For 10 films with (110) faces that contain nickel, the table reports surface energy and mean nearest-neighbour distance as obtained from calculations with PET-OMat-S. These calculations were carried out in UPET.

| crystal | crystal structure | film | surface energy (J/m²) | mean nearest-neighbour distance (Å) |
|---|---|---|---|---|
| Li2InNi(110) | F-43m | 8.7 Å | 0.89 | 2.592 |
| NiCuAgSn(110) | F-43m | 6.7 Å | 0.91 | 2.645 |
| LuZnInNi(110) | F-43m | 4.6 Å | 0.91 | 2.623 |
| Sc5NiAg4(110) | P4/mmm | 6.9 Å | 1.04 | 2.817 |
| AlNi(110) | CsCl type | 4.0 Å | 1.60 | 2.484 |
| CoNiSi4(110) | C2/m | 10.8 Å | 1.67 | 2.291 |
| FeNi5(110) | Pmmm | 4.0 Å | 2.01 | 2.418 |
| MnFeNi(110) | I4mm | 5.2 Å | 2.31 | 2.461 |
| Co2Ni(110) | I4/mmm | 8.6 Å | 2.53 | 2.426 |
| Fe4Ni(110) | I4/m | 13.5 Å | 2.55 | 2.439 |

Across the table, the surface energy is highest for Fe4Ni(110) and lowest for Li2InNi(110). The two values are 2.55 J/m² and 0.89 J/m². Crystals with a larger mean nearest-neighbour distance tend to have a lower surface energy. A counterexample is found in Sc5NiAg4(110) and Li2InNi(110). With 2.817 Å against 2.592 Å, Sc5NiAg4(110) has the larger mean nearest-neighbour distance. With 1.04 J/m² against 0.89 J/m², its surface energy is still higher than that of Li2InNi(110). Another exception involves Fe4Ni(110) and CoNiSi4(110). Here Fe4Ni(110) has a larger mean nearest-neighbour distance, 2.439 Å versus 2.291 Å. Its surface energy of 2.55 J/m² is still higher than the 1.67 J/m² of CoNiSi4(110). The mean surface energy is 2.29 J/m² over the 3 crystals that contain iron. Over all other crystals it is 1.36 J/m².